# Density and volume per atom across a set of crystals of space group C2/c that contain oxygen

In the following table, 15 crystals of space group C2/c that contain oxygen are compared by their density and volume per atom. These values come from calculations with rigid-ion Morse in LAMMPS 22 Jul 2025. The mean atomic mass is included for comparison. It is found from the formula rather than from the calculations.

| crystal | density (g/cm³) | mean atomic mass (u) | volume per atom (Å³) |
|---|---|---|---|
| LiAlSi2O6 | 3.17 | 18.6 | 9.75 |
| MgSiO3 | 3.02 | 20.1 | 11.04 |
| Al2SiO5 | 3.96 | 20.3 | 8.49 |
| CaSi2O5 | 3.48 | 22.0 | 10.51 |
| TiSi2O6 | 3.20 | 22.2 | 11.53 |
| MgZnSi2O6 | 3.62 | 24.2 | 11.11 |
| CaCoSi2O6 | 3.69 | 25.1 | 11.29 |
| CaZnSi2O6 | 3.85 | 25.8 | 11.12 |
| TiO2 | 2.78 | 26.6 | 15.90 |
| SiGeO4 | 2.96 | 27.5 | 15.40 |
| SrZnSi2O6 | 4.33 | 30.5 | 11.71 |
| CaGe2O5 | 4.66 | 33.2 | 11.82 |
| ZnGeO3 | 4.64 | 37.2 | 13.31 |
| CaGeSnO5 | 4.90 | 38.9 | 13.20 |
| Ba2ZnO3 | 6.15 | 64.7 | 17.45 |

Of the crystals in the table, Ba2ZnO3 has the largest volume per atom, at 17.45 Å³, and Al2SiO5 has the smallest volume per atom, at 8.49 Å³. The mean atomic mass and the volume per atom seem to follow each other: in most cases, a crystal with a higher mean atomic mass also has a larger volume per atom.

CaGe2O5 departs from this tendency: its mean atomic mass is higher than that of TiO2 (33.2 u against 26.6 u), yet its volume per atom is smaller (11.82 Å³ against 15.90 Å³). For MgZnSi2O6 11.11 Å³, CaZnSi2O6 11.12 Å³, SrZnSi2O6 11.71 Å³, where only one element is replaced by the next one down its group, the volume per atom goes up with each step. A mean volume per atom of 11.20 Å³ is found for the 10 crystals that contain silicon, while the other crystals have a mean of 14.34 Å³.